This table gives the Young's modulus, elastic constant C44 and maximum zone-centre phonon frequency without LO shift of 19 crystals that contain carbon, as obtained from PBE calculations carried out in the unnamed code. Unlike the other columns, the mean atomic mass does not come from the calculations but simply from the formula.

<table>
<tr><th>crystal</th><th>mean atomic mass (u)</th><th>Young's modulus (GPa)</th><th>C44 (GPa)</th><th>max. phonon at Γ, no LO shift (cm⁻¹)</th></tr>
<tr><td>ScTl3C3 (P6_3/mmc)</td><td>99.2</td><td>93.30</td><td>31</td><td>524</td></tr>
<tr><td>HfTaC2 (P4/mmm)</td><td>95.9</td><td>490.93</td><td>185</td><td>621</td></tr>
<tr><td>GaCd3C (Pm-3m)</td><td>83.8</td><td>32.00</td><td>12</td><td>378</td></tr>
<tr><td>GeSn2C (P-4m2)</td><td>80.5</td><td>93.25</td><td>48</td><td>455</td></tr>
<tr><td>HfVWC3 (P3m1)</td><td>74.9</td><td>442.68</td><td>215</td><td>649</td></tr>
<tr><td>Ni6Sn2C (P-62m)</td><td>66.8</td><td>95.34</td><td>70</td><td>373</td></tr>
<tr><td>SnC (P6_3mc)</td><td>65.4</td><td>208.26</td><td>74</td><td>631</td></tr>
<tr><td>Zr6CN3 (R3)</td><td>60.1</td><td>272.23</td><td>110</td><td>550</td></tr>
<tr><td>HfSiC2 (P6_3mc)</td><td>57.6</td><td>156.69</td><td>32</td><td>821</td></tr>
<tr><td>Nb3CN2 (P-6m2)</td><td>53.1</td><td>453.51</td><td>156</td><td>653</td></tr>
<tr><td>TiNb3C2N2 (P-6m2)</td><td>47.3</td><td>324.91</td><td>64</td><td>712</td></tr>
<tr><td>Fe4C (Pm-3m)</td><td>47.1</td><td>131.34</td><td>28</td><td>662</td></tr>
<tr><td>SiSnC2 (P6_3mc)</td><td>42.7</td><td>275.40</td><td>92</td><td>856</td></tr>
<tr><td>ScGa3C3 (P6_3/mmc)</td><td>41.5</td><td>281.35</td><td>107</td><td>675</td></tr>
<tr><td>Si4PbC5 (R3m)</td><td>38.0</td><td>324.62</td><td>106</td><td>906</td></tr>
<tr><td>Si14GeC (P-42m)</td><td>29.9</td><td>161.22</td><td>79</td><td>603</td></tr>
<tr><td>Si4SnC5 (I-4m2)</td><td>29.1</td><td>363.10</td><td>189</td><td>862</td></tr>
<tr><td>TiSiC2 (P-4m2)</td><td>25.0</td><td>166.07</td><td>54</td><td>748</td></tr>
<tr><td>TiSi2C3 (I-4m2)</td><td>23.3</td><td>223.67</td><td>73</td><td>809</td></tr>
</table>

Looking down the table, one sees that the elastic constant C44 mostly follows the Young's modulus: crystals with a higher Young's modulus usually have a higher elastic constant C44. A comparison of TiNb3C2N2 with Zr6CN3 runs against this tendency: TiNb3C2N2 has a higher Young's modulus (324.91 GPa against 272.23 GPa), and yet its elastic constant C44, 64 GPa, is lower than the 110 GPa of Zr6CN3. The 3 crystals that contain hafnium have a mean elastic constant C44 of 144 GPa, compared with 81 GPa for the remaining crystals. The highest elastic constant C44 in the table belongs to HfVWC3, with 215 GPa, and the lowest elastic constant C44 to GaCd3C, with 12 GPa.